Net spin moment per atom and Fermi velocity in crystals with the rock-salt structure

This table gives net spin moment per atom and Fermi velocity for 6 crystals with the rock-salt structure, all values calculated with LDA in PySCF. Structural relaxation preceded the calculations and was done with PBE.

| crystal | net moment per atom (μB) | mean Fermi velocity (×10⁵ m/s) |
|---|---|---|
| TmSb | 0.830 | 0.8 |
| TmN | 0.989 | 0.6 |
| PrN | 0.998 | 0.4 |
| ErSb | 1.381 | 0.4 |
| DyBi | 2.494 | 0.6 |
| EuO | 3.498 | 1.7 |

No consistent connection between Fermi velocity and net spin moment per atom appears in the table.